The following table gives gap between filled and empty levels and maximum atomic spin moment for 11 point defects in crystals that contain silicon. Each value is a calculated one. The method is RPBE, and the program is GPAW 26.7.0. All structures were first relaxed with PBEsol. The calculations here used those structures.

| crystal | crystal structure | defect | gap between filled and empty levels (eV) | max. spin moment of an atom (μB) |
|---|---|---|---|---|
| SnSiO4 | P2_1 | P-doped, cell of 24 atoms | 1.348 | 0.329 |
| SiGeO4 | Pmmm | 16.7% Fe | 0.637 | 1.599 |
| Si2SnO6 | C2 | Sn vacancy, cell of 35 atoms | 0.525 | 0.489 |
| SiO2 | P3_221 | Cu interstitial, cell of 28 atoms | 0.316 | 0.190 |
| SiSnSe2S2 | C2 | 25% Cl | 0.149 | 0.189 |
| Zr3Si3N8 | R3 | Zr vacancy, cell of 27 atoms | 0.105 | 0.214 |
| SiGe5N8 | I-4 | Ge vacancy (site 2 of 2), cell of 27 atoms | 0.099 | 0.262 |
| SiGeSnN4 | Pm | Ge vacancy (site 2 of 2), cell of 27 atoms | 0.000 | 0.354 |
| In2SiGeO7 | Cm | In vacancy, cell of 32 atoms | 0.000 | 0.349 |
| CoSi | R3 | 25% Fe, +1.6% biaxial strain in the (111) plane | 0.000 | 0.438 |
| Si5Ge4Sn3 | P3m1 | Si vacancy (site 4 of 5), cell of 35 atoms | 0.000 | 0.000 |

Knowing the gap between filled and empty levels of a crystal here says little about its maximum atomic spin moment. Of all crystals here, SiGeO4 with 16.7% Fe has the largest maximum atomic spin moment, with 1.599 μB. At the other end is the Si vacancy in Si5Ge4Sn3, with 0.000 μB.